**Films with (0001) faces: calculated mean nearest-neighbour distance and surface energy**

For 7 films with (0001) faces, the table gives the mean nearest-neighbour distance and surface energy as we calculate them with CHGNet 0.3.0+D3(BJ), using the chgnet package.

| crystal | crystal structure | film | mean nearest-neighbour distance (Å) | surface energy (J/m²) |
|---|---|---|---|---|
| Te(0001) | P3_121 | 11.9 Å | 2.8768 | 0.2 |
| Ga2Se3(0001) | P6_122 | 9.6 Å | 2.4150 | 0.2 |
| In2O3(0001) | R-3c | 9.8 Å | 2.0925 | 1.1 |
| LiNbO3(0001) | R-3 | 9.4 Å | 1.9206 | 0.5 |
| Ga2O3(0001) | R-3c | 6.7 Å | 1.8800 | 0.9 |
| Ge3N4(0001) | P6_3/m | 6.2 Å | 1.8039 | 1.6 |
| Si3N4(0001) | P6_3/m | 4.4 Å | 1.6753 | 2.6 |

In most cases, a larger mean nearest-neighbour distance goes with a lower surface energy. The tendency does not hold for In2O3(0001) and LiNbO3(0001). Although In2O3(0001) has the larger mean nearest-neighbour distance of the two, 2.0925 Å against 1.9206 Å, its surface energy of 1.1 J/m² is higher than the 0.5 J/m² of LiNbO3(0001).